**Mean nearest-neighbour distance and density for a set of crystals of space group P4/mmm: calculated values**

Listed below are 7 crystals of space group P4/mmm together with their mean nearest-neighbour distance and density. Each value is the result of an LDA calculation performed in VASP 6.6.1.

| crystal | mean nearest-neighbour distance (Å) | density (g/cm³) |
|---|---|---|
| Au3Pd2 | 2.731 | 17.0 |
| NiW | 2.612 | 15.9 |
| Cd4CuPt | 2.661 | 9.9 |
| Al2RhRu | 2.557 | 8.3 |
| ZnSnSeS | 2.714 | 6.0 |
| LaB4C2 | 1.753 | 5.4 |
| Sc2MnAlO6 | 1.942 | 4.8 |

Crystals with a higher density tend to have a larger mean nearest-neighbour distance as well, although the relation is not strict. One departure from the trend concerns NiW and ZnSnSeS. With a density of 15.9 g/cm³, NiW lies above ZnSnSeS at 6.0 g/cm³, but its mean nearest-neighbour distance, 2.612 Å, is smaller than that of ZnSnSeS, 2.714 Å. Of the crystals in the table, Au3Pd2 has the largest mean nearest-neighbour distance at 2.731 Å, and LaB4C2 the smallest at 1.753 Å. LDA usually gives volumes slightly smaller than measured, and therefore densities that are slightly too high.